We calculate the surface energy, electron affinity and band gap of 12 films with (10-10) faces with PBE in Quantum ESPRESSO 7.5 and collect the values in the table below.

| crystal | crystal structure | film | surface energy (J/m²) | electron affinity (eV) | band gap (eV) |
|---|---|---|---|---|---|
| Ca2PbF6(10-10) | P-3m1 | 3.5 Å | 0.38 | 3.5 | 4.1 |
| InAs(10-10) | wurtzite | 15.1 Å | 0.38 | 4.5 | 0.3 |
| LiI(10-10) | wurtzite | 15.8 Å | 0.11 | 2.2 | 4.4 |
| LuF3(10-10) | P-3m1 | 10.1 Å | 0.37 | 2.1 | 6.8 |
| CdTe(10-10) | wurtzite | 4.0 Å | 0.16 | 3.7 | 1.7 |
| GaIn5P6(10-10) | P31m | 12.5 Å | 0.54 | 4.0 | 1.2 |
| GaN(10-10) | wurtzite | 8.4 Å | 1.53 | 4.2 | 1.5 |
| V2Tl4O7(10-10) | P-3m1 | 5.3 Å | 0.18 | 3.2 | 2.6 |
| InN(10-10) | wurtzite | 12.4 Å | 1.19 | 4.9 | 0.2 |
| CsInI2(10-10) | P-3m1 | 13.4 Å | 0.07 | 2.7 | 2.5 |
| Zn3Se2S(10-10) | P6_3mc | 10.3 Å | 0.29 | 4.0 | 1.7 |
| ScAlN2(10-10) | R-3m | 5.3 Å | 2.76 | 3.7 | 0.8 |

Of all entries, InN(10-10) reaches the largest electron affinity (4.9 eV), while LuF3(10-10) stays at the smallest (2.1 eV). The electron affinity and the band gap largely move in opposite directions. Ca2PbF6(10-10) and CsInI2(10-10) go against this tendency: Ca2PbF6(10-10) has the larger electron affinity (3.5 eV against 2.7 eV), yet its band gap is larger (4.1 eV against 2.5 eV).